**Calculated minimum direct gaps of crystals of space group P4/nmm**

The table lists minimum direct gaps for 12 crystals of space group P4/nmm, calculated with PBE in VASP 6.6.1. The mean atomic mass is not a calculated result but follows from the formula.

```
crystal     minimum direct gap (eV)  mean atomic mass (u)
SrAgOF                        0.377                    58
LuHS                          0.439                    69
LiBeBi                        0.477                    75
ScInN2                        0.629                    47
BaSrScNbO6                    0.708                    46
BaMnSbF                       0.742                    83
LaAgSO                        1.341                    74
PIF4                          1.829                    39
Ag2BrCl                       2.138                    83
PbIF                          2.347                   118
KLiTe                         2.436                    58
CaClF                         5.692                    32
```

With 5.692 eV, CaClF tops the table in minimum direct gap. At the bottom is SrAgOF, with 0.377 eV. Here the minimum direct gap and the mean atomic mass are not clearly related.

Some of these crystals exist only on paper, and calculations of this kind do not show which can be made.